Calculated change in volume per atom, gap between filled and empty levels and distance to the site's neighbours are given below for 8 point defects in crystals that contain oxygen. All values were obtained with PBEsol using GPAW.

| crystal | crystal structure | defect | change in volume (%) | gap between filled and empty levels (eV) | mean distance to neighbours (Å) |
|---|---|---|---|---|---|
| LaCO | C2/m | Y-doped, cell of 24 atoms | −2.381 | 2.83 | 2.2904 |
| SrTiO3 | cubic perovskite | 14.3% In | 3.114 | 0.00 | 2.0888 |
| MgCrO4 | Cmcm | 25% Nb | 3.091 | 0.00 | 1.8272 |
| K5NaSb2O8 | P2 | 12.5% N | 2.166 | 0.64 | 2.1933 |
| HfO2 | Pca2_1 | 12.5% N | 1.294 | 0.53 | 2.1564 |
| HfSiO4 | I4_1/amd | Pb-doped, cell of 36 atoms | 1.223 | 1.88 | 2.2505 |
| BaTiO3 | P4mm | 25% Mg | 1.619 | 0.00 | 2.1014 |
| ZrTiPb2O6 | P4mm | 16.7% N | 0.901 | 0.00 | 2.2347 |

There is a broad tendency for the distance to the site's neighbours and the gap between filled and empty levels to rise together, with some exceptions. ZrTiPb2O6 with 16.7% N does not follow this pattern: its distance to the site's neighbours is larger than that of HfO2 with 12.5% N (2.2347 Å against 2.1564 Å), yet its gap between filled and empty levels is smaller (0.00 eV against 0.53 eV). Although the distance to the site's neighbours is nearly equal for Pb-doped HfSiO4 and ZrTiPb2O6 with 16.7% N (2.2505 Å against 2.2347 Å), their gap between filled and empty levels differs markedly: 1.88 eV against 0.00 eV. Splitting the table, the 3 crystals that contain titanium give a mean gap between filled and empty levels of 0.00 eV, while the others give 1.18 eV.